## Table of mean nearest-neighbour distance and formation energy for crystals that contain vanadium

Listed below are 13 crystals that contain vanadium with their mean nearest-neighbour distance and formation energy, as calculated with MACE-MPA-0 in MACE.

```
crystal	mean nearest-neighbour distance (Å)	formation energy (eV/atom)
ZrV2N3 (P-3m1)	2.113	-1.211
ZrHf2VN4 (Pmm2)	2.209	-1.590
VCoSi (Pnma)	2.339	-0.591
Ti3VS6 (R-3)	2.420	-1.334
VSi2 (P6_422)	2.475	-0.486
VSiGe (Fdd2)	2.523	-0.300
TiNbVMoSi4 (Pmm2)	2.554	-0.307
VW2Si6 (C2/m)	2.554	-0.396
Ti3VSi2Ge2 (Pmmm)	2.577	-0.388
NbVWSi6 (Fmm2)	2.582	-0.414
VRh3 (Cu3Au type)	2.701	-0.376
VZn3 (Cu3Au type)	2.708	-0.032
TaV (CsCl type)	2.732	0.019
```

Of the crystals listed, TaV had the largest mean nearest-neighbour distance, 2.732 Å, and ZrV2N3 had the smallest mean nearest-neighbour distance, 2.113 Å. The table showed a tendency for crystals of higher formation energy to have a larger mean nearest-neighbour distance. An exception was VSiGe: its formation energy of −0.300 eV/atom was higher than the −0.414 eV/atom of NbVWSi6, yet its mean nearest-neighbour distance, 2.523 Å, was smaller than that of NbVWSi6, 2.582 Å.